**Crystals of space group Cmmm: maximum atomic spin moment and Fermi velocity**

For 8 crystals of space group Cmmm, we calculated maximum atomic spin moment and Fermi velocity with r2SCAN in VASP. The results are in the table. Before the calculations, the structures were relaxed with PBE. The mean atomic mass is not a calculated result. It follows from the formula.

| crystal | mean atomic mass (u) | max. spin moment of an atom (μB) | mean Fermi velocity (×10⁵ m/s) |
|---|---|---|---|
| Ni3Pd | 70.6 | 0.897 | 3.307 |
| CoNiCu2 | 61.2 | 1.957 | 3.378 |
| NiCu2Pt | 95.2 | 0.790 | 3.731 |
| Co2PdPt | 104.8 | 2.161 | 3.794 |
| CoCu2Pt | 95.3 | 2.113 | 3.976 |
| FeRu | 78.5 | 3.055 | 4.456 |
| MnW | 119.4 | 2.624 | 4.533 |
| CoRu | 80.0 | 2.118 | 4.752 |

FeRu has the largest maximum atomic spin moment, at 3.055 μB. NiCu2Pt has the smallest maximum atomic spin moment, at 0.790 μB. In most cases, the crystal with the higher Fermi velocity also has the larger maximum atomic spin moment. Compare CoRu and FeRu. CoRu has a higher Fermi velocity (4.752 ×10⁵ m/s, against 4.456 ×10⁵ m/s for FeRu), but a smaller maximum atomic spin moment (2.118 μB, against 3.055 μB). Crystals that contain nickel (3 of them) average 1.215 μB in maximum atomic spin moment, the rest 2.414 μB.